This table brings together 11 point defects in crystals that contain tungsten and their change in volume per atom and distance to the site's neighbours. The numbers come from r2SCAN calculations run in VASP 6.6.1.

| crystal | crystal structure | defect | change in volume (%) | mean distance to neighbours (Å) |
|---|---|---|---|---|
| ZrW2 | cubic Laves | 25% Sc | −0.295 | 3.197 |
| Ta3WMo2 | Amm2 | 12.5% Ag | 0.378 | 2.982 |
| NbAl10W | P312 | Hg-doped, cell of 48 atoms | 1.193 | 2.871 |
| TiRu5W4 | P4/mmm | 12.5% Ta | 0.577 | 2.804 |
| TaW | Cmmm | 12.5% Mo | −0.156 | 2.792 |
| W3Mo2 | Fmmm | 16.7% Nb | 1.085 | 2.768 |
| WSi2 | P6_222 | 16.7% S | 2.645 | 2.662 |
| WS3 | ReO3 type | Nb-doped, cell of 32 atoms | 1.045 | 2.375 |
| W4MoN5 | P-6m2 | B-doped, cell of 40 atoms | 0.535 | 2.197 |
| WPbO4 | P2_13 | V-doped, cell of 24 atoms | −3.522 | 1.723 |
| WB2 | P6_3/mmc | 4.17% O | 1.574 | 1.694 |

The change in volume per atom does not follow the distance to the site's neighbours in any obvious way across this set of crystals. Looking down the distance to the site's neighbours column, the largest value belongs to ZrW2 with 25% Sc (3.197 Å) and the smallest to WB2 with 4.17% O (1.694 Å). V-doped WPbO4 and WB2 with 4.17% O are almost twins in distance to the site's neighbours (1.723 Å and 1.694 Å) but not in change in volume per atom, where they reach −3.522 % and 1.574 %.